Calculated values of effective hole mass, effective electron mass and band gap for 10 crystals that contain magnesium follow. Method: mBJ. Program: VASP. The crystal structures were relaxed beforehand with PBEsol. The mean atomic mass requires no calculation beyond the formula.

```
crystal            mean atomic mass (u)  hole mass (mₑ)  electron mass (mₑ)  band gap (eV)
MgGeN2 (R-3m)                      31.2            0.75               0.447          3.747
Mg2Zn3O5 (Imm2)                    32.5            1.52               0.397          3.209
MgZnS2 (P3m1)                      38.5            0.70               0.298          4.076
MgWO4 (P2/c)                       45.4            3.06               3.140          4.376
Mg8TeSe4S3 (R-3m)                  45.9            0.46               0.333          2.284
Mg2HgO3 (P-3m1)                    49.5            1.24               0.396          1.823
Mg8GeSn3 (Pm-3m)                   51.9            0.19               0.213          0.318
MgPbS2 (P3m1)                      73.9            0.75               0.635          2.000
BaMg2Sb2 (P-3m1)                   85.9            0.30               0.371          1.326
MgZnTe2 (P-4m2)                    86.2            0.42               0.217          2.686
```

Where the effective hole mass is larger, the effective electron mass is usually larger too. One case against the trend: for Mg2Zn3O5 the effective hole mass is 1.52 mₑ and the effective electron mass is 0.397 mₑ, for MgPbS2 the effective hole mass is 0.75 mₑ and the effective electron mass is 0.635 mₑ. The larger effective hole mass here comes with the smaller effective electron mass. Averaged over the 3 crystals that contain oxygen, the effective electron mass is 1.311 mₑ. Averaged over the others, it is 0.359 mₑ.